Table of distance to the site's neighbours and change in volume per atom for point defects in crystals that contain antimony

The table holds the distance to the site's neighbours and change in volume per atom of 16 point defects in crystals that contain antimony. All values are my own calculations with LDA, run in SIESTA 5.4.2.

\begin{tabular}{lrrrr}
\hline
crystal & crystal structure & defect & mean distance to neighbours (Å) & change in volume (\%) \\
\hline
Al3SbAsP & P3m1 & 8.33\% Si & 2.48 & -0.54 \\
GaInSbP & P3m1 & 25\% Si & 2.45 & -0.95 \\
GaGe2SbTe5 & P3m1 & 20\% Br & 3.03 & 1.25 \\
HgGeSb2 & R3m & 25\% Si & 2.51 & -8.78 \\
GeSb2Te4 & R3m & As-doped, cell of 28 atoms & 2.77 & -1.82 \\
YBi2SbS6 & Cm & 8.33\% Br & 3.06 & 2.82 \\
MgAgSb & half-Heusler & Si-doped, cell of 24 atoms & 2.61 & -2.45 \\
Sb2S3 & R-3m & 12.5\% Pb, −0.5\% biaxial strain in the (0001) plane & 2.87 & 0.02 \\
In5SbAs4 & Cm & 20\% Pb & 2.79 & 4.78 \\
Sb2TeSe2 & R3m & 25\% Bi & 3.00 & -0.41 \\
GaAlSb2 & R3m & 25\% Zn & 2.60 & -0.62 \\
Sb2Te2Se & Cm & 25\% Si & 2.77 & -5.09 \\
AlAgSb4O12 & P2/m & 25\% Sn & 2.07 & -1.91 \\
AlIn2SbAs2 & P3m1 & Cd-doped, cell of 24 atoms & 2.70 & 0.90 \\
In2Au2BiSb & P-4m2 & 12.5\% Sn & 2.84 & 0.41 \\
In5BiSb4 & R3m & Cd-doped, cell of 30 atoms & 2.77 & -0.52 \\
\hline
\end{tabular}

Of all entries, YBi2SbS6 with 8.33% Br comes out with the largest distance to the site's neighbours (3.06 Å), while AlAgSb4O12 with 25% Sn has the smallest (2.07 Å). There is a tendency for the change in volume per atom to be larger in crystals whose distance to the site's neighbours is larger, but it does not hold for every pair. Compare Sb2Te2Se with 25% Si with Al3SbAsP with 8.33% Si: the first has the larger distance to the site's neighbours (2.77 Å against 2.48 Å) and still the smaller change in volume per atom (−5.09 % against −0.54 %). The distance to the site's neighbours hardly differs between Al3SbAsP with 8.33% Si (2.48 Å) and HgGeSb2 with 25% Si (2.51 Å), while the change in volume per atom does, −0.54 % against −8.78 %. The 4 crystals that contain aluminium have a mean distance to the site's neighbours of 2.46 Å, the others one of 2.79 Å.